Below you'll find 13 point defects in crystals that contain oxygen with their maximum atomic spin moment and maximum gap near the Fermi level. These are calculated values. The method was PW91, run in SIESTA. I took structures that had already been relaxed with PBEsol.

| crystal | crystal structure | defect | max. spin moment of an atom (μB) | max. gap near the Fermi level (eV) |
|---|---|---|---|---|
| MgZn5O6 | R3 | Zn vacancy (site 2 of 3), cell of 23 atoms | 0.4 | 1.5 |
| CO2 | P3_121 | Ga-doped, cell of 27 atoms | 0.1 | 5.9 |
| Sc3BiO6 | R3 | Sc vacancy (site 1 of 3), cell of 39 atoms | 0.1 | 2.1 |
| NiCO3 | R-3c | Cu-doped, cell of 40 atoms | 1.5 | 1.1 |
| LaYO3 | P3m1 | Y vacancy, cell of 29 atoms | 0.6 | 3.0 |
| HfO2 | P2_1/c | Cu-doped, cell of 24 atoms | 0.4 | 3.6 |
| CuCrO2 | C2/m | Cr-on-Cu antisite, cell of 32 atoms | 3.9 | 0.7 |
| BaMnO3 | P6_3mc | Mn vacancy, cell of 29 atoms | 2.6 | 0.5 |
| Sr2CrClO4 | Pbcm | Br-doped, cell of 32 atoms | 0.9 | 2.1 |
| Ca3P2O8 | R-3m | 12.5% Si | 0.2 | 5.5 |
| HfTiO4 | P2_1 | 25% Nb | 0.3 | 2.6 |
| ZrHfSi2O8 | I-4 | N-doped, cell of 24 atoms | 0.6 | 2.6 |
| ScGaIn2O6 | R3 | In vacancy (site 2 of 2), cell of 39 atoms | 0.4 | 2.4 |

Crystals with a larger maximum gap near the Fermi level mostly have a smaller maximum atomic spin moment. It is a tendency, not a strict rule. The Y vacancy in LaYO3 is one case that doesn't fit. Its maximum gap near the Fermi level of 3.0 eV is larger than the 2.1 eV of the Sc vacancy in Sc3BiO6. Its maximum atomic spin moment of 0.6 μB is larger than the 0.1 μB of the Sc vacancy in Sc3BiO6. A further case is N-doped ZrHfSi2O8 next to the Zn vacancy in MgZn5O6. The maximum gap near the Fermi level is 2.6 eV for N-doped ZrHfSi2O8 and 1.5 eV for the Zn vacancy in MgZn5O6, which makes it larger for N-doped ZrHfSi2O8. The maximum atomic spin moment of N-doped ZrHfSi2O8, at 0.6 μB, is still larger than that of the Zn vacancy in MgZn5O6, at 0.4 μB. For maximum gap near the Fermi level, Ga-doped CO2 is at the top with 5.9 eV. The Mn vacancy in BaMnO3 is at the bottom with 0.5 eV.